## Computed basal-plane Drude plasma energy and maximum zone-centre phonon frequency without LO shift for crystals of space group P3m1

For 15 crystals of space group P3m1, the basal-plane Drude plasma energy and maximum zone-centre phonon frequency without LO shift were calculated in the unnamed plane-wave code with PBEsol, and the table collects the results.

```
crystal    basal-plane Drude plasma energy (eV)  max. phonon at Γ, no LO shift (cm⁻¹)
TaGaN2                                    3.772                                   609
Ga2Cu3Ag                                  8.298                                   234
Cu2RhIr                                   6.067                                   257
GaAuPdSb                                  6.487                                   189
CuAgRu                                    6.858                                   235
TiTaN                                     2.930                                   579
TaWGe                                     4.482                                   251
WMoSiC                                    3.541                                   618
TiNbGe                                    4.419                                   273
TaAlN2                                    3.546                                   677
HfTaNb2C2                                 3.152                                   636
InAu2Pd                                   6.279                                   203
InCuAuPd                                  6.529                                   204
AlCuAg                                    7.363                                   297
WMoGe                                     4.300                                   241
```

Of all entries, the basal-plane Drude plasma energy was highest for Ga2Cu3Ag (8.298 eV) and lowest for TiTaN (2.930 eV). A higher basal-plane Drude plasma energy tended to go with a lower maximum zone-centre phonon frequency without LO shift. A counterexample was AlCuAg compared with InAu2Pd. Its basal-plane Drude plasma energy of 7.363 eV exceeded the 6.279 eV of InAu2Pd, but its maximum zone-centre phonon frequency without LO shift of 297 cm⁻¹ was higher than the 203 cm⁻¹ of InAu2Pd. For the crystals that contain silver, 3 in all, the mean basal-plane Drude plasma energy came to 7.506 eV. The others averaged 4.625 eV.